## Table of mean nearest-neighbour distance and density of states near the Fermi level for crystals of two elements

We now look at 9 crystals of two elements. Their mean nearest-neighbour distance and density of states near the Fermi level, as given below, come from HSE06 calculations carried out in VASP 6.6.1.

```
crystal   structure  mean nearest-neighbour distance (Å)  DOS within 0.2 eV of the Fermi level (states/eV per atom)
MoB3           R-3m                                 1.87                                                      0.088
AlB2         P6/mmm                                 1.95                                                      0.106
MgB2         P6/mmm                                 2.01                                                      0.179
CoSi      CsCl type                                 2.39                                                      0.096
Ni3Sn    Cu3Au type                                 2.61                                                      0.359
NbAl3        I4/mmm                                 2.70                                                      0.073
AlPd3    Cu3Au type                                 2.74                                                      0.444
AlPt3    Cu3Au type                                 2.74                                                      0.506
InSb           R-3m                                 3.03                                                      0.503
```

There is a general tendency for the mean nearest-neighbour distance to be larger in crystals whose density of states near the Fermi level is higher. Compare AlB2 with NbAl3. Although the density of states near the Fermi level of AlB2 (0.106 states/eV per atom) is higher than that of NbAl3 (0.073 states/eV per atom), the mean nearest-neighbour distance of AlB2 (1.95 Å) is smaller than that of NbAl3 (2.70 Å). The mean nearest-neighbour distance ranges from 1.87 Å for MoB3 up to 3.03 Å for InSb.